All values below come from PET-MAD-S 1.6 calculations in UPET 0.3.1 and give the lattice thermal conductivity at 300 K and volume per atom of 6 crystals that contain arsenic.

| crystal | lattice thermal conductivity at 300 K (W/(m K)) | volume per atom (Å³) |
|---|---|---|
| GaIn2SbAs2 (P3m1) | 10.39 | 28.6 |
| AlIn3As2P2 (R3m) | 21.40 | 25.7 |
| Ga4SbAs3 (Amm2) | 24.61 | 24.3 |
| GaIn5AsP5 (Pmm2) | 24.64 | 25.2 |
| In4Sb3As (Amm2) | 11.16 | 33.3 |
| Ga2BAs3 (I-4m2) | 35.86 | 19.4 |

Across the table, lattice thermal conductivities at 300 K and volumes per atom mostly move in opposite directions. Not every pair follows the rule. The lattice thermal conductivity at 300 K of GaIn5AsP5 is higher than that of Ga4SbAs3, 24.64 W/(m K) against 24.61 W/(m K), yet its volume per atom, 25.2 Å³, is larger than that of Ga4SbAs3, 24.3 Å³. The volume per atom is largest for In4Sb3As, at 33.3 Å³, and smallest for Ga2BAs3, at 19.4 Å³.